Using UPET 0.3.1 with PET-OMAD-S, the Debye temperature, density, mean nearest-neighbour distance and estimated Vickers hardness were calculated for 19 crystals of space group P3m1. The table shows the results.

```
crystal,elastic Debye temperature (K),density (g/cm³),mean nearest-neighbour distance (Å),estimated Vickers hardness (GPa)
In3Sb2As,198.54,5.655,2.73,3.10
In3SbAs2,209.71,5.624,2.67,3.28
In6SbAs4P,202.44,5.492,2.63,2.86
AlGaIn4As6,254.47,5.265,2.56,4.14
Al2InSbAs2,261.97,4.619,2.54,3.84
Si3Ge9Sn4,279.73,5.037,2.48,4.63
Ge11Sn,292.28,5.347,2.48,5.21
Al2Ga4Sb3P3,294.90,4.506,2.45,4.50
Al6As5P,382.89,3.495,2.43,5.61
AlGaInP3,365.67,3.842,2.39,5.51
Ga2BSbAs2,335.85,5.550,2.29,6.59
Al3Ga2BP6,474.35,3.063,2.26,6.69
Ga3AsPN,366.33,5.109,2.18,6.40
GaBSbP,412.42,5.126,2.14,8.58
AlIn3N4,412.74,6.234,2.05,8.46
GaIn2N3,410.22,6.683,2.05,8.94
SiSnC2,625.43,5.421,1.98,16.35
AlGaInN3,534.55,5.659,1.95,11.85
Al5GaPN5,708.12,3.593,1.94,12.80
```

On the whole, the Debye temperature is lower where the mean nearest-neighbour distance is larger. Compare Al3Ga2BP6 with GaIn2N3. The mean nearest-neighbour distance of Al3Ga2BP6 is larger (2.26 Å against 2.05 Å), while its Debye temperature is higher (474.35 K against 410.22 K). The 8 crystals that contain arsenic have a mean Debye temperature of 276.52 K. For the others, the mean is 437.31 K.